**Sheets that contain iodine, calculated energy above the bulk, layer spacing, band gap and mean nearest-neighbour distance**

Set: 13 sheets that contain iodine. Quantities: energy above the bulk, layer spacing, band gap and mean nearest-neighbour distance. Source: r2SCAN+D3(BJ) calculations in GPAW.

```
crystal	form	energy above the bulk (J/m²)	layer spacing (Å)	band gap (eV)	mean nearest-neighbour distance (Å)
Mg3ICl5	2 layers	0.2	6.35	5.69	2.54
MgI2	4 layers	0.2	6.90	4.27	2.92
ZnI2	2 layers	0.2	6.32	3.12	2.62
PbI2	2 layers	0.2	7.12	2.85	3.24
SbAsI3Cl3	2 layers	0.1	6.50	2.81	2.50
CdI2	3 layers	0.2	6.94	2.76	3.00
SbI3	2 layers	0.2	6.98	2.37	3.02
HgI2	2 layers	0.2	6.41	1.91	2.84
BiTeI	2 layers	0.3	7.07	1.43	3.12
SnPbI6	2 layers	0.2	6.73	1.06	2.93
LiAuI4	2 layers	0.3	6.52	0.85	2.72
Tl2Pt4Bi3I3	2 layers	0.5	6.12	0.80	2.75
MoPI	2 layers	1.0	6.37	0.00	2.56
```

A larger mean nearest-neighbour distance usually goes with a larger layer spacing in this table. Compare Tl2Pt4Bi3I3 and SbAsI3Cl3. Tl2Pt4Bi3I3 has the larger mean nearest-neighbour distance, 2.75 Å against 2.50 Å. Its layer spacing, 6.12 Å, is still smaller than the 6.50 Å of SbAsI3Cl3.